Films that contain nickel: density of states near the Fermi level and mean nearest-neighbour distance

For 12 films that contain nickel we compute the density of states near the Fermi level and mean nearest-neighbour distance with PBE, using the unnamed code, and collect the results in the table below.

\begin{tabular}{lrrrr}
\hline
crystal & crystal structure & film & DOS within 0.2 eV of the Fermi level (states/eV per atom) & mean nearest-neighbour distance (Å) \\
\hline
Al4NiCu2(11-20) & R3m & 6.9 Å & 0.52 & 2.5278 \\
CoNiSi3Ge(11-20) & R3m & 7.7 Å & 0.44 & 2.3413 \\
Co2Ni(110) & – & 8 Å, Ni at the surface & 1.25 & 2.4153 \\
CoNi2CuSi4(110) & – & 9 Å, Cu at the surface & 0.30 & 2.3224 \\
Ni3Pt(110) & C2/m & 8.8 Å & 1.53 & 2.4674 \\
Fe2NiPt(010) & C2/m & 4.0 Å & 1.11 & 2.4462 \\
NiPdSiGe(010) & Pmn2\_1 & 5.7 Å & 0.56 & 2.3735 \\
Ni2Pt2SiGe3(010) & – & 11 Å, Si at the surface & 0.40 & 2.4136 \\
NiPdGe2(100) & Pmn2\_1 & 3.6 Å & 0.55 & 2.4781 \\
NiCu3Pt2(10-10) & P-3m1 & 4.7 Å & 1.03 & 2.4922 \\
In3Ni2(0001) & P-3m1 & 10.7 Å & 0.52 & 2.6633 \\
CoNiSiGe(100) & P2\_1 & 4.6 Å & 0.64 & 2.2849 \\
\hline
\end{tabular}

The mean nearest-neighbour distance spans a range from 2.2849 Å for CoNiSiGe(100) to 2.6633 Å for In3Ni2(0001). Knowing the mean nearest-neighbour distance of a crystal in this table tells little about its density of states near the Fermi level. Ni3Pt(110) and NiPdGe2(100) have nearly the same mean nearest-neighbour distance, 2.4674 Å and 2.4781 Å, yet their density of states near the Fermi level differs clearly: 1.53 states/eV per atom against 0.55 states/eV per atom.